The following table reports calculated mean nearest-neighbour distance and surface energy for 12 films that contain sulfur. The calculations were made with MACE-MPA-0, and MACE was used throughout.

```
crystal           crystal structure    film  mean nearest-neighbour distance (Å)  surface energy (J/m²)
ZrSO(001)                     P2_13   8.6 Å                                2.176                  1.372
Y2SO2(11-20)                  P-3m1   7.5 Å                                2.301                  1.101
MnS2(001)                      Pa-3   8.2 Å                                2.251                  0.765
ZnBe3TeSe2S(010)                 Cm  15.2 Å                                2.228                  0.515
Mg3ZnS4(110)                 P4/mmm   7.6 Å                                2.515                  0.363
La2NiS4(100)                 I4/mmm   4.7 Å                                2.530                  0.363
Pb6SeS5(100)                   C2/m  19.2 Å                                2.878                  0.297
PbS(110)                  rock salt  12.5 Å                                2.787                  0.236
PbSnS2(110)                  Pmc2_1   8.9 Å                                2.643                  0.234
BiSI(010)                      Pnma   8.4 Å                                2.724                  0.209
SnPb4S5(010)                   Immm   5.8 Å                                2.655                  0.078
LiGaS2(11-20)                   R3m   7.2 Å                                2.349                  0.024
```

The values of surface energy lie between 0.024 J/m², found for LiGaS2(11-20), and 1.372 J/m², found for ZrSO(001). As a rule, the mean nearest-neighbour distance and the surface energy move in opposite directions in this table, although individual crystals may depart from this. The tendency does not hold for Pb6SeS5(100) and LiGaS2(11-20). With a mean nearest-neighbour distance of 2.878 Å, Pb6SeS5(100) lies above LiGaS2(11-20) at 2.349 Å, yet the surface energy of Pb6SeS5(100) is higher, with 0.297 J/m² against 0.024 J/m². Averaged over the 4 crystals that contain lead, the surface energy amounts to 0.211 J/m². For the others, the average is 0.589 J/m².